For 10 point defects in crystals that contain aluminium, the maximum shift of a host atom, maximum gap near the Fermi level and maximum atomic spin moment below were calculated with PBEsol in VASP 6.6.1.

| crystal | crystal structure | defect | max. shift of a host atom (Å) | max. gap near the Fermi level (eV) | max. spin moment of an atom (μB) |
|---|---|---|---|---|---|
| Al3AsPN | Imm2 | As interstitial, cell of 31 atoms | 1.07 | 0.559 | 0.2 |
| La3Al3N2O6 | Cm | Al vacancy (4-fold site), cell of 27 atoms | 0.84 | 1.876 | 0.8 |
| Al3InO6 | R3 | In vacancy, cell of 39 atoms | 0.24 | 3.572 | 0.4 |
| Al5GaN6 | P3m1 | Al vacancy (site 4 of 5), cell of 47 atoms | 0.24 | 1.925 | 0.5 |
| GaAlN2 | Cm | Ga vacancy (site 2 of 3), cell of 35 atoms | 0.19 | 2.162 | 0.4 |
| MgAl4CdO8 | F-43m | Mg-on-Al antisite, cell of 28 atoms | 0.16 | 3.592 | 0.1 |
| Al2SiO5 | P-1 | Al-on-Si antisite (site 1 of 2), cell of 32 atoms | 0.13 | 5.486 | 0.2 |
| K2NaAlF6 | Fm-3m | K vacancy, cell of 39 atoms | 0.12 | 7.136 | 0.0 |
| ScAl4InN6 | P3m1 | N vacancy (site 5 of 6), cell of 35 atoms | 0.08 | 1.232 | 0.2 |
| AlN | rock salt | N vacancy, +0.8% biaxial strain in the (111) plane, cell of 31 atoms | 0.02 | 3.072 | 0.0 |

The largest maximum shift of a host atom belongs to the As interstitial in Al3AsPN, the smallest to the N vacancy in AlN. Where the maximum shift of a host atom is larger, the maximum atomic spin moment is mostly larger as well. The As interstitial in Al3AsPN runs against this: its maximum shift of a host atom is larger than that of the In vacancy in Al3InO6 (1.07 Å against 0.24 Å), but its maximum atomic spin moment is smaller (0.2 μB against 0.4 μB).